Here we compare elastic constant C11 and band gap for 9 crystals of two elements. The values come from calculations with vdW-DF2, run in SIESTA.

| crystal | C11 (GPa) | band gap (eV) |
|---|---|---|
| NaCl (rock salt) | 62 | 4.98 |
| CaTe (zinc blende) | 30 | 2.90 |
| Li3Cd (Fm-3m) | 26 | 0.00 |
| Li3Ag (Fm-3m) | 33 | 0.00 |
| CsCl (rock salt) | 53 | 4.50 |
| RbCl (rock salt) | 54 | 4.55 |
| Li3Zn (Fm-3m) | 28 | 0.00 |
| KCl (rock salt) | 54 | 4.86 |
| ScN (rock salt) | 332 | 0.16 |

- ScN has the highest elastic constant C11 in the table, at 332 GPa. Li3Cd has the lowest elastic constant C11, at 26 GPa.
- Elastic constant C11 and band gap tend to move together. Where the elastic constant C11 is higher, the band gap is mostly larger.
- ScN goes against this. Its elastic constant C11 is higher than that of RbCl, 332 GPa against 54 GPa. Yet its band gap is smaller: 0.16 eV against 4.55 eV.